Below are 13 crystals of space group P3m1 with their lattice parameter a, c-axis lattice thermal conductivity at 300 K and formation energy. We computed them with PBEsol, using GPAW.

```json
[
  {"crystal": "B3SbAs2", "a (Å)": 3.48, "c-axis lattice thermal conductivity at 300 K (W/(m K))": 177.06, "formation energy (eV/atom)": 0.155},
  {"crystal": "TiSi2C3", "a (Å)": 3.14, "c-axis lattice thermal conductivity at 300 K (W/(m K))": 56.85, "formation energy (eV/atom)": -0.119},
  {"crystal": "B3BiAs2", "a (Å)": 3.54, "c-axis lattice thermal conductivity at 300 K (W/(m K))": 48.52, "formation energy (eV/atom)": 0.353},
  {"crystal": "MgGeN2", "a (Å)": 3.21, "c-axis lattice thermal conductivity at 300 K (W/(m K))": 42.63, "formation energy (eV/atom)": -0.452},
  {"crystal": "Al3As2P", "a (Å)": 3.97, "c-axis lattice thermal conductivity at 300 K (W/(m K))": 37.29, "formation energy (eV/atom)": -0.473},
  {"crystal": "Al2AsP", "a (Å)": 3.94, "c-axis lattice thermal conductivity at 300 K (W/(m K))": 34.82, "formation energy (eV/atom)": -0.493},
  {"crystal": "ZrGeC2", "a (Å)": 3.45, "c-axis lattice thermal conductivity at 300 K (W/(m K))": 28.07, "formation energy (eV/atom)": 0.245},
  {"crystal": "GaAlAs2", "a (Å)": 4.01, "c-axis lattice thermal conductivity at 300 K (W/(m K))": 27.62, "formation energy (eV/atom)": -0.359},
  {"crystal": "Si7Ge5", "a (Å)": 3.90, "c-axis lattice thermal conductivity at 300 K (W/(m K))": 26.74, "formation energy (eV/atom)": 0.031},
  {"crystal": "ZnBeS2", "a (Å)": 3.60, "c-axis lattice thermal conductivity at 300 K (W/(m K))": 25.80, "formation energy (eV/atom)": -0.920},
  {"crystal": "Al2BAs3", "a (Å)": 3.80, "c-axis lattice thermal conductivity at 300 K (W/(m K))": 24.37, "formation energy (eV/atom)": -0.092},
  {"crystal": "Al2InAs3", "a (Å)": 4.11, "c-axis lattice thermal conductivity at 300 K (W/(m K))": 12.61, "formation energy (eV/atom)": -0.333},
  {"crystal": "Al2InAs2P", "a (Å)": 4.05, "c-axis lattice thermal conductivity at 300 K (W/(m K))": 10.87, "formation energy (eV/atom)": -0.356}
]
```

B3SbAs2 has the highest c-axis lattice thermal conductivity at 300 K, at 177.06 W/(m K). Al2InAs2P has the lowest c-axis lattice thermal conductivity at 300 K, at 10.87 W/(m K). In most cases, the crystal with the larger lattice parameter a has the lower c-axis lattice thermal conductivity at 300 K. Compare Al3As2P and ZnBeS2. Al3As2P has a larger lattice parameter a (3.97 Å, against 3.60 Å for ZnBeS2), but a higher c-axis lattice thermal conductivity at 300 K (37.29 W/(m K), against 25.80 W/(m K)). A further case is GaAlAs2 against Al2BAs3. With 4.01 Å, GaAlAs2's lattice parameter a is larger than the 3.80 Å of Al2BAs3. Even so, GaAlAs2's c-axis lattice thermal conductivity at 300 K of 27.62 W/(m K) is higher than the 24.37 W/(m K) of Al2BAs3. For the 3 crystals that contain boron, the c-axis lattice thermal conductivity at 300 K averages 83.32 W/(m K). The remaining crystals average 30.33 W/(m K). The lattice parameter a of B3SbAs2 is 3.48 Å, close to the 3.45 Å of ZrGeC2. Yet the c-axis lattice thermal conductivity at 300 K is 177.06 W/(m K) for B3SbAs2 and 28.07 W/(m K) for ZrGeC2.